**Point defects in crystals that contain oxygen: outward shift of the neighbours, gap between filled and empty levels and maximum shift of a host atom**

The table lists the outward shift of the neighbours, gap between filled and empty levels and maximum shift of a host atom of 14 point defects in crystals that contain oxygen, calculated with PBE in the unnamed code.

\begin{tabular}{lrrrrr}
\hline
crystal & crystal structure & defect & mean outward shift of neighbours (Å) & gap between filled and empty levels (eV) & max. shift of a host atom (Å) \\
\hline
SiO2 & C222\_1 & O vacancy (site 2 of 3), cell of 35 atoms & -0.449 & 5.33 & 0.882 \\
BaSnP2O8 & C2/m & O vacancy (site 2 of 3), cell of 35 atoms & -0.256 & 3.16 & 0.310 \\
ZnO & zinc blende & O vacancy, cell of 31 atoms & -0.182 & 1.75 & 0.182 \\
Al2O3 & C2/m & O vacancy (site 2 of 3), cell of 59 atoms & -0.070 & 3.39 & 0.146 \\
Zr2N2O & P2\_1/m & O vacancy, cell of 39 atoms & -0.059 & 0.00 & 0.502 \\
AlGaIn2O6 & P-6m2 & O vacancy (next to 1 Ga and 3 In), cell of 39 atoms & -0.002 & 0.26 & 0.188 \\
TaNb2BiO10 & Amm2 & Ta-on-Nb antisite (site 2 of 2), cell of 28 atoms & 0.000 & 1.20 & 0.015 \\
Ba2ScSbO6 & P4/mmm & O vacancy (next to 2 Sb), cell of 39 atoms & 0.006 & 1.02 & 0.208 \\
MgO & wurtzite & O vacancy, cell of 47 atoms & 0.008 & 1.95 & 0.035 \\
SiGeO4 & Cmmm & Ge-on-Si antisite, cell of 48 atoms & 0.077 & 2.66 & 0.085 \\
HfGeO4 & I4\_1/a & Hf-on-Ge antisite, cell of 24 atoms & 0.176 & 4.23 & 0.180 \\
ZnCd3O4 & P-43m & Cd vacancy, cell of 31 atoms & 0.195 & 0.00 & 0.204 \\
MgZnO2 & Cm & Mg vacancy (site 3 of 4), cell of 31 atoms & 0.221 & 0.00 & 0.260 \\
ZrHfSi2O8 & I-4m2 & Hf-on-Si antisite (site 2 of 2), cell of 36 atoms & 0.236 & 4.66 & 0.256 \\
\hline
\end{tabular}

No clear trend links the outward shift of the neighbours to the maximum shift of a host atom across these crystals. Of all entries, the Hf-on-Si antisite in ZrHfSi2O8 has the largest outward shift of the neighbours (0.236 Å) and the O vacancy in SiO2 the smallest outward shift of the neighbours (-0.449 Å).